For 16 crystals that contain indium, I calculated the formation energy, mean nearest-neighbour distance and density with r2SCAN, using VASP. The values are collected below. Note that the mean atomic mass column comes from the chemical formula, not from the calculations.

```
crystal,structure,mean atomic mass (u),formation energy (eV/atom),mean nearest-neighbour distance (Å),density (g/cm³)
In5Ni2Ag2Bi,P3m1,112,-0.0020,2.767,8.748
KIn6Ag4,P-6m2,105,-0.1196,2.947,7.319
AlInCdO4,R3m,45,-2.1521,1.996,6.143
ZnInAgTe3,Cm,112,-0.4242,2.688,5.777
In2SbAs,P-4m2,107,-0.2943,2.715,5.565
AlGaInBiSb4,Aem2,113,-0.0453,2.756,5.513
Al2GaIn4B3Sb10,C2,92,0.0707,2.488,5.502
Sc3InN4,C2/m,38,-1.6227,2.223,5.388
AlGaIn3Sb5,Cm,105,-0.2357,2.720,5.335
ScAl2InAs4,P4/mmm,64,-0.4948,2.713,5.273
AlGa2InPN3,Pm,44,-0.4671,2.014,5.167
AlGaIn3As4P,Cm,77,-0.4430,2.491,5.026
LiInSe2,P-4m2,70,-1.0540,2.551,4.454
AlIn5P6,Cm,66,-0.4255,2.489,4.399
Ga3InCd2S8,C2,58,-0.7965,2.316,4.006
RbKInCuCl6,R-3m,52,-1.5766,2.704,3.362
```

There is a general tendency for the mean atomic mass to be higher in crystals whose formation energy is higher, with some departures. One departure from the trend: Al2GaIn4B3Sb10 has a higher formation energy than ZnInAgTe3 (0.0707 eV/atom versus -0.4242 eV/atom), while its mean atomic mass is lower (92 u versus 112 u). For the 4 crystals that contain antimony, the formation energy averages -0.1262 eV/atom. The remaining crystals average -0.7982 eV/atom.